### Table: mean nearest-neighbour distance and density for crystals of three elements

Below are 10 crystals of three elements with their mean nearest-neighbour distance and density, as calculated in CP2K with rev-vdW-DF2. Unlike the other columns, the mean atomic mass needs no calculation beyond the formula.

| crystal | structure | mean nearest-neighbour distance (Å) | density (g/cm³) | mean atomic mass (u) |
|---|---|---|---|---|
| TlBiSe2 | R-3m | 3.07 | 7.77 | 142.83 |
| Hg7Se5S2 | R3m | 2.67 | 7.47 | 133.08 |
| TaWS4 | P-3m1 | 2.45 | 7.27 | 82.17 |
| NbAsP | Cm | 2.54 | 6.37 | 66.27 |
| SnPbAs2 | R3m | 2.71 | 5.60 | 118.94 |
| GeSb2Se4 | I-4m2 | 2.84 | 5.58 | 90.29 |
| Ga2Ge2Se5 | P-3m1 | 2.68 | 5.52 | 75.51 |
| Ba4BiP | Cmcm | 3.44 | 5.24 | 131.55 |
| ZrSeS | C2/m | 2.61 | 4.64 | 67.42 |
| GeSiC2 | R3m | 1.78 | 4.37 | 31.18 |

Of all crystals in the table, Ba4BiP has the largest mean nearest-neighbour distance (3.44 Å) and GeSiC2 the smallest mean nearest-neighbour distance (1.78 Å). There is a rough trend that the mean atomic mass is higher where the mean nearest-neighbour distance is larger. GeSb2Se4 and Hg7Se5S2 do not follow this. The mean nearest-neighbour distance of GeSb2Se4 is larger (2.84 Å versus 2.67 Å), but its mean atomic mass of 90.29 u is lower than the 133.08 u of Hg7Se5S2. Compare Hg7Se5S2 and Ga2Ge2Se5. Their mean nearest-neighbour distances are close, 2.67 Å and 2.68 Å, while their mean atomic masses are clearly apart, 133.08 u and 75.51 u.